## Crystals that contain cobalt: maximum zone-centre phonon frequency without LO shift and mean nearest-neighbour distance

Calculations with SevenNet-0 in SevenNet supplied the maximum zone-centre phonon frequency without LO shift and mean nearest-neighbour distance shown for the 10 crystals that contain cobalt in this table.

```
crystal              max. phonon at Γ, no LO shift (cm⁻¹)  mean nearest-neighbour distance (Å)
TiCo (CsCl type)                                    147.3                               2.5795
Co4SnP (P-6m2)                                      307.0                               2.3822
Fe2Co3Ni (Cm)                                       254.7                               2.3916
Co4B3 (C2/c)                                        711.6                               1.9857
Co3As (Pm-3n)                                       303.2                               2.3246
TaCo2 (cubic Laves)                                 310.7                               2.5171
CoS (NiAs type)                                     309.3                               2.3227
TiNbCo2 (Pmm2)                                      201.6                               2.5476
Li3Co2AgO6 (C2/m)                                   483.4                               1.9418
NbCo2 (cubic Laves)                                 299.0                               2.5244
```

The maximum zone-centre phonon frequency without LO shift ranges from 147.3 cm⁻¹ for TiCo to 711.6 cm⁻¹ for Co4B3. Sorting the table by mean nearest-neighbour distance shows the maximum zone-centre phonon frequency without LO shift changing in the opposite direction in most cases, if not in all. Not every pair follows it, however. For TaCo2 the mean nearest-neighbour distance is 2.5171 Å and for Co3As it is 2.3246 Å, so TaCo2 has the larger mean nearest-neighbour distance, but its maximum zone-centre phonon frequency without LO shift of 310.7 cm⁻¹ is higher than the 303.2 cm⁻¹ found for Co3As.